I run PBEsol calculations in VASP for 17 crystals that contain strontium, and the table shows the resulting densities of states near the Fermi level. The structures come from an earlier relaxation with PBE, not with the method used here. No calculation goes into the mean atomic mass. The formula fixes it.

```
crystal     structure  mean atomic mass (u)  DOS within 0.2 eV of the Fermi level (states/eV per atom)
SrFeC2N        P4/mmm                 36.30                                                      0.801
SrFeS2N        P4/mmm                 44.32                                                      0.795
Ba3Sr2Bi3       P-4m2                151.77                                                      0.620
Sr2Pb3         P4/mbm                159.37                                                      0.582
SrCaRu2O6       I-42m                 42.58                                                      0.541
SrZrFe2O6      P4/mmm                 38.65                                                      0.529
SrHfFe2O6      P4/mmm                 47.38                                                      0.523
SrVZnO4          I4mm                 38.28                                                      0.496
BaSrGa4          Pmmm                 83.97                                                      0.487
Sr2N             R-3m                 63.08                                                      0.330
SrTiNbSnO6      F-43m                 44.31                                                      0.269
BaSrNb2O6       Fm-3m                 50.68                                                      0.244
BaSrRuPbO6        I-4                 62.92                                                      0.236
SrLuAl4Ge4       P2/m                 66.10                                                      0.210
Sr2CoH6         Fm-3m                 26.69                                                      0.179
SrMgH4         P4/mmm                 19.33                                                      0.059
BaSrSnPbO6       Pmm2                 64.69                                                      0.059
```

Sorting by density of states near the Fermi level does not bring the mean atomic mass into any clear order in this set.